# Calculated maximum atomic spin moments for crystals that contain vanadium

We calculate the maximum atomic spin moments of 10 crystals that contain vanadium with r2SCAN, running VASP 6.6.1, and collect the results in this table. We take the crystal structures from relaxations carried out with PBE+U. Unlike the other columns, the mean atomic mass follows from the formula rather than from the calculations.

```
crystal    structure  mean atomic mass (u)  max. spin moment of an atom (μB)
V3TlO8        P2_1/m                  40.4                              0.00
Rb2V3O8         P4bm                  34.8                              0.95
CsK2VF7       P4/mbm                  35.9                              0.96
Cs2VO3          Cmcm                  60.8                              1.04
LiVCu2F7        C2/c                  28.9                              1.80
KVSn3O8           Cm                  44.2                              1.84
RbKVF5          C2/m                  33.8                              1.85
V3Ge2O8       P2_1/c                  32.8                              2.45
Na2V2CoO7    P-42_1m                  26.6                              2.62
VFeBO4          Pnma                  25.9                              3.79
```

In most cases, a crystal whose mean atomic mass is higher has a smaller maximum atomic spin moment. KVSn3O8 breaks the pattern relative to Rb2V3O8. Its mean atomic mass is higher (44.2 u against 34.8 u), while its maximum atomic spin moment is larger (1.84 μB against 0.95 μB). The mean atomic mass of Cs2VO3 (60.8 u) is higher than that of V3TlO8 (40.4 u), and still the maximum atomic spin moment of Cs2VO3, 1.04 μB, is larger than the 0.00 μB of V3TlO8. This pair also runs against the tendency. VFeBO4 has the largest maximum atomic spin moment in the table, at 3.79 μB, and V3TlO8 has the smallest, at 0.00 μB. Whether all of these crystals can be made lies outside what these calculations show. Some are known only on paper.